**Lattice parameter a, formation energy, basal-plane Drude plasma energy and c-axis product of resistivity and mean free path of crystals of space group P-4m2**

Calculated values of lattice parameter a, formation energy, basal-plane Drude plasma energy and c-axis product of resistivity and mean free path are reported here for 10 crystals of space group P-4m2. They were obtained with the unnamed code at the r2SCAN level.

```
crystal,a (Å),formation energy (eV/atom),basal-plane Drude plasma energy (eV),c-axis product of resistivity and mean free path (×10⁻¹⁶ Ω m²)
VWC2,3.249,0.16,4.9,9.5
WGeC2,3.255,0.68,6.2,11.4
In2Cu2SnSb,4.535,0.02,6.5,11.9
In2Au2SnSb,4.715,-0.13,6.1,13.3
In2Ag2SnSb,4.752,0.03,6.4,13.5
TiWC2,3.306,-0.08,5.3,17.3
In2Ni2SnSb,4.391,-0.17,5.2,19.1
Zr2CuSb3,3.926,-0.53,4.2,67.9
Zr2PdSb3,3.954,-0.67,4.6,77.1
Zr2AlSb3,3.939,-0.65,4.5,131.0
```

There is a broad tendency for the basal-plane Drude plasma energy to increase with the formation energy: entries with a higher formation energy mostly show a higher basal-plane Drude plasma energy. The trend does not hold for VWC2 and In2Au2SnSb. The formation energy is higher for VWC2 (0.16 eV/atom) than for In2Au2SnSb (-0.13 eV/atom), but the basal-plane Drude plasma energy of VWC2, 4.9 eV, is lower than the 6.1 eV of In2Au2SnSb. In2Cu2SnSb shows the highest basal-plane Drude plasma energy of all entries, 6.5 eV. At the other end of the range lies Zr2CuSb3, with 4.2 eV. In the series In2Cu2SnSb 6.5 eV, In2Ag2SnSb 6.4 eV, In2Au2SnSb 6.1 eV, only one element is replaced by the next heavier member of its group, and the basal-plane Drude plasma energy diminishes with every substitution. Averaged over the 3 crystals that contain zirconium, the basal-plane Drude plasma energy is 4.4 eV. For the other crystals the average is 5.8 eV.